Density, lattice parameter a and lattice parameter b computed for crystals of space group Pmmm that contain tellurium

Calculated quantities: density, lattice parameter a and lattice parameter b. Set: 9 crystals of space group Pmmm that contain tellurium. Method: PBE. Program: CP2K 2026.2.

| crystal | density (g/cm³) | a (Å) | b (Å) |
|---|---|---|---|
| Na6TeC | 1.7 | 5.164 | 5.68 |
| Sn2Pb2Te3Se | 7.0 | 4.531 | 6.44 |
| Cd2Pb2Te3Se | 7.4 | 4.413 | 6.35 |
| Ge2Pb2Te3Se | 7.0 | 4.400 | 6.29 |
| Mg2Pb2Te3Se | 6.3 | 4.392 | 6.30 |
| Zn2Pb2Te3Se | 7.2 | 4.306 | 6.24 |
| PdPtTe2 | 8.2 | 4.021 | 4.05 |
| W3TeO12 | 6.5 | 3.821 | 5.40 |
| Cd3TeC | 6.7 | 3.818 | 4.37 |

The data show a tendency for a larger lattice parameter a to go with a larger lattice parameter b. Compare Na6TeC (lattice parameter a 5.164 Å, lattice parameter b 5.68 Å) with Mg2Pb2Te3Se (lattice parameter a 4.392 Å, lattice parameter b 6.30 Å). Here the crystal with the larger lattice parameter a has the smaller lattice parameter b. Mean lattice parameter b: 6.32 Å for the 5 crystals that contain lead, 4.88 Å for the remaining crystals. Lattice parameter b ranges from 4.05 Å for PdPtTe2 to 6.44 Å for Sn2Pb2Te3Se.